## Table of formation energy, density, shear modulus and longitudinal speed of sound for crystals that contain tungsten

Here you will find 13 crystals that contain tungsten, each with its formation energy, density, shear modulus and longitudinal speed of sound as calculated in UPET 0.3.1 at the PET-OMat-S level.

| crystal | formation energy (eV/atom) | density (g/cm³) | shear modulus (GPa) | longitudinal speed of sound (km/s) |
|---|---|---|---|---|
| WMo5N6 (C2/m) | −0.45 | 10.28 | 216 | 7.865 |
| VWSi4 (Cmmm) | −0.38 | 7.20 | 141 | 7.248 |
| CrW2MoN4 (Cm) | −0.40 | 12.23 | 210 | 7.129 |
| Ta2NbWMo2C3N3 (Cm) | −0.47 | 11.90 | 163 | 6.750 |
| WSiGe (Cm) | −0.11 | 10.83 | 136 | 5.853 |
| W3MoN4 (P3m1) | −0.19 | 12.27 | 78 | 5.652 |
| Ir3Ru3W2 (P-6m2) | −0.28 | 17.87 | 179 | 5.558 |
| NbPtIrW5 (Pmm2) | −0.06 | 17.98 | 99 | 4.751 |
| WMoSb2 (P-6m2) | 0.50 | 10.80 | 74 | 4.747 |
| TaNbW2 (P4mm) | −0.05 | 15.56 | 70 | 4.548 |
| WSnS4 (P-4m2) | −0.47 | 5.59 | 30 | 4.116 |
| Cu2PtW (P4/mmm) | 0.32 | 14.89 | 37 | 4.073 |
| WSBr (F-43m) | −0.62 | 7.61 | 28 | 3.353 |

As a rule, the longitudinal speed of sound and the shear modulus go up together here, though not in every case. It does not hold for VWSi4 and Ir3Ru3W2. Here the crystal with the higher longitudinal speed of sound, VWSi4 (7.248 km/s against 5.558 km/s), is also the one whose shear modulus is lower (141 GPa against 179 GPa). For the 4 crystals that contain nitrogen, the mean shear modulus is 167 GPa, while the other crystals average 88 GPa.